Films with (11-20) faces that contain selenium and their ionisation energy and band gap

We calculated the ionisation energy and band gap of 14 films with (11-20) faces that contain selenium with HSE06@PBE, using GPAW, and the results are listed below. Before running these calculations, we relaxed all structures with r2SCAN.

```
crystal	crystal structure	film	ionisation energy (eV)	band gap (eV)
Pb2SeS(11-20)	R-3m	8.6 Å	5.030	1.80
Ge2SnTe2Se(11-20)	P3m1	8.4 Å	5.053	1.14
GeSnTeSe(11-20)	R3m	4.2 Å	5.077	1.38
GeSnSeS(11-20)	R3m	4.0 Å	5.229	1.69
MgPbSeS(11-20)	P-6m2	5.9 Å	5.318	1.20
Ca2TeSe(11-20)	R3m	7.1 Å	5.382	3.02
CdPbSeS(11-20)	P3m1	4.1 Å	5.577	1.43
ZnCd2TeSe2(11-20)	P3m1	8.8 Å	6.073	2.16
MgCd2Te2Se(11-20)	P3m1	4.5 Å	6.153	3.03
MgHgSe2(11-20)	R3m	6.4 Å	6.176	2.23
Mg3HgSe2S2(11-20)	P3m1	6.2 Å	6.530	3.00
Zn2CdSeS2(11-20)	P3m1	7.9 Å	6.533	2.83
Cd2SeS(11-20)	P3m1	4.2 Å	6.660	3.11
MgSe(11-20)	wurtzite	4.2 Å	7.033	4.04
```

Crystals with a higher ionisation energy tend to have a larger band gap as well, though not in every case. Not every pair follows this. For MgPbSeS(11-20) the ionisation energy is 5.318 eV and the band gap is 1.20 eV. For Pb2SeS(11-20) they are 5.030 eV and 1.80 eV. So the higher ionisation energy here comes with the smaller band gap.